Calculated density of states near the Fermi level and distance to the site's neighbours for point defects in crystals that contain platinum

Density of states near the Fermi level and distance to the site's neighbours of 7 point defects in crystals that contain platinum, from PBEsol calculations in Quantum ESPRESSO.

| crystal | crystal structure | defect | DOS within 0.4 eV of the Fermi level (states/eV per atom) | mean distance to neighbours (Å) |
|---|---|---|---|---|
| LaPt5 | P6/mmm | 25% Ba | 0.65 | 3.379 |
| PtSi | Pnma | 25% Sb | 0.31 | 2.812 |
| PtBi2 | P31m | 16.7% Pb | 0.42 | 2.796 |
| PtRu3 | P-6m2 | 16.7% Ag, −1% biaxial strain in the (0001) plane | 1.06 | 2.772 |
| PtIr3 | Pmmn | 25% Au | 1.08 | 2.753 |
| PdPtSi2 | P2_1/m | 25% Ge, −3% biaxial strain in the (010) plane | 0.24 | 2.626 |
| Co2Pt | CdI2 type | 25% Cu | 0.94 | 2.598 |

Between density of states near the Fermi level and distance to the site's neighbours there is no clear trend in these data.